# Results for crystals that contain aluminium: band gaps

The following 11 crystals that contain aluminium were calculated with G0W0@PBEsol in VASP 6.6.1. The table gives their band gaps. Before the present calculations, each structure was relaxed with PBE. The mean atomic mass is not a calculated result but follows directly from the formula.

| crystal | structure | band gap (eV) | mean atomic mass (u) |
|---|---|---|---|
| GaAlP2 | P3m1 | 2.3 | 39.66 |
| AlB3N4 | P-43m | 5.1 | 14.43 |
| AlGa3O6 | Cm | 4.4 | 33.21 |
| Al4N3F3 | C2 | 4.9 | 20.69 |
| Al2GaSb2As | Pm | 1.0 | 73.69 |
| ScAlN2 | C2/m | 3.0 | 24.99 |
| AlAs | wurtzite | 2.3 | 50.95 |
| ScAl3N4 | Pmm2 | 3.9 | 22.74 |
| ScAlGa2O6 | R3 | 5.6 | 30.74 |
| ScAlGaBP4 | Pm | 1.1 | 34.55 |
| NbAlO4 | P-4m2 | 3.6 | 30.65 |

At 5.6 eV, the band gap of ScAlGa2O6 is the largest in the set. The band gap of Al2GaSb2As, 1.0 eV, is the smallest. The mean atomic mass mostly decreases as the band gap increases, with some exceptions. AlGa3O6 is an exception to this: its band gap is larger than that of ScAlN2 (4.4 eV against 3.0 eV), yet its mean atomic mass is higher (33.21 u against 24.99 u). Likewise, ScAlGa2O6 has a larger band gap than ScAl3N4 (5.6 eV and 3.9 eV), while its mean atomic mass of 30.74 u is higher than the 22.74 u found for ScAl3N4. The 3 crystals that contain oxygen have a mean band gap of 4.5 eV, against 3.0 eV for the others. These calculations do not establish that every crystal listed can be made. Some are known only on paper.